## Crystals that contain carbon: maximum atomic spin moment, density, Fermi velocity and density of states near the Fermi level

The following table gives calculated values of maximum atomic spin moment, density, Fermi velocity and density of states near the Fermi level for 8 crystals that contain carbon. All calculations used PBEsol and were run in VASP 6.6.1.

```
crystal,structure,max. spin moment of an atom (μB),density (g/cm³),mean Fermi velocity (×10⁵ m/s),DOS within 0.2 eV of the Fermi level (states/eV per atom)
HfCrC,P3m1,0.68,10.70,2.05,0.90
NbCrC2,P4/mmm,1.77,7.05,3.19,0.64
HfCrCN,R3m,2.21,10.42,3.06,0.55
TaMnC2,Amm2,0.86,11.71,3.38,0.55
CrMoC2,R-3m,1.66,7.66,3.59,0.57
GdC,rock salt,6.78,8.59,4.12,1.08
TiCrCN,P4/mmm,1.38,5.87,2.96,0.72
VSiC2,P3m1,0.19,3.93,2.34,0.42
```

The largest maximum atomic spin moment in the table belongs to GdC, with 6.78 μB. The smallest belongs to VSiC2, with 0.19 μB. As a rule, though not without exception, a crystal with a larger maximum atomic spin moment also has a higher Fermi velocity. An exception: HfCrCN has a larger maximum atomic spin moment than TaMnC2 (2.21 μB and 0.86 μB), but the Fermi velocity of HfCrCN, 3.06 ×10⁵ m/s, is lower than that of TaMnC2, 3.38 ×10⁵ m/s.